# Elastic constant C11 and bulk modulus of crystals that contain indium: calculated values

This table gathers elastic constant C11 and bulk modulus for 10 crystals that contain indium. All of them came from PBEsol calculations run in the unnamed plane-wave code.

\begin{tabular}{lrrr}
\hline
crystal & structure & C11 (GPa) & bulk modulus (GPa) \\
\hline
InTlTe2 & I4/mcm & 40 & 27 \\
In2SbP & R3m & 86 & 52 \\
Y4InAgHg2 & R-3m & 116 & 72 \\
AlGa2In3P6 & P31m & 127 & 74 \\
MnInGe & P4/nmm & 133 & 92 \\
ScInPdPt & F-43m & 168 & 150 \\
InAu2Pd & I-4m2 & 176 & 155 \\
Al2GaIn2N5 & R3m & 286 & 165 \\
AlGaIn2O6 & P-6m2 & 289 & 191 \\
Y4InN5 & R-3m & 331 & 172 \\
\hline
\end{tabular}

The bulk modulus ranged from 27 GPa for InTlTe2 to 191 GPa for AlGaIn2O6. Broadly, the crystals with the higher elastic constants C11 were also those with the higher bulk moduli. Not every pair followed this tendency. Y4InN5 had the higher elastic constant C11 (331 GPa against 289 GPa for AlGaIn2O6), yet its bulk modulus was lower: 172 GPa against 191 GPa.